The table lists density, effective electron mass and effective hole mass for 10 crystals that contain tin, calculated at the r2SCAN+D3(BJ)-ATM level with the unnamed code. The mean atomic mass is not a calculated result but follows from the formula.

```
crystal        structure  density (g/cm³)  mean atomic mass (u)  electron mass (mₑ)  hole mass (mₑ)
ZrHf2Si4SnO16       Immm             6.43                  39.0               0.794           1.628
HfSnO4              Pmma             4.94                  60.2               0.754           4.014
Cs4GeSnICl11          Cm             3.59                  68.9               0.563           1.287
ZnSn3O4              P-1             5.89                  60.7               0.450           0.961
SnSeS               P3m1             5.11                  76.6               0.382           0.703
SrSnS2            P2_1/c             4.30                  67.6               0.376           0.301
Sn2O3               C2/m             5.95                  57.1               0.363           1.027
HfSiGeSnO8          Imm2             7.00                  43.8               0.328           1.569
ZnSn3O4             Fmm2             5.97                  60.7               0.327           1.034
SrCdSn2P4            I-4             4.24                  70.2               0.099           0.233
```

The density ranges from 3.59 g/cm³ for Cs4GeSnICl11 to 7.00 g/cm³ for HfSiGeSnO8. Where the density is higher, the mean atomic mass is mostly lower. Compare SnSeS with Cs4GeSnICl11: the density is 5.11 g/cm³ against 3.59 g/cm³, while the mean atomic mass is 76.6 u against 68.9 u, so the mean atomic mass of SnSeS is higher despite its higher density. To obtain the density in g/cm³, divide the mean atomic mass (u) by the volume per atom (Å³) and multiply by 1.6605. The 6 crystals that contain oxygen have a mean density of 6.03 g/cm³, the others one of 4.31 g/cm³.